The table lists density of states near the Fermi level and maximum atomic spin moment for 7 crystals of four elements, calculated with PBEsol in SIESTA. Before these calculations, each structure was relaxed with rev-vdW-DF2.

```
crystal,structure,DOS within 0.2 eV of the Fermi level (states/eV per atom),max. spin moment of an atom (μB)
TaRuPb2O6,Pmm2,0.38,0.45
VNiBr2N2,P-6m2,0.87,1.20
VFeBr2N2,P-6m2,0.37,3.32
FeC2S2N2,C2/m,0.45,3.46
MnGa2GeTe5,P3m1,0.44,3.86
MnIn2GeTe5,P3m1,0.39,4.24
VMnBr2N2,P-6m2,0.45,4.32
```

Here the density of states near the Fermi level says little about the maximum atomic spin moment. Split by whether they contain manganese, the crystals give mean maximum atomic spin moment values of 4.14 μB (3 crystals) and 2.11 μB (the rest).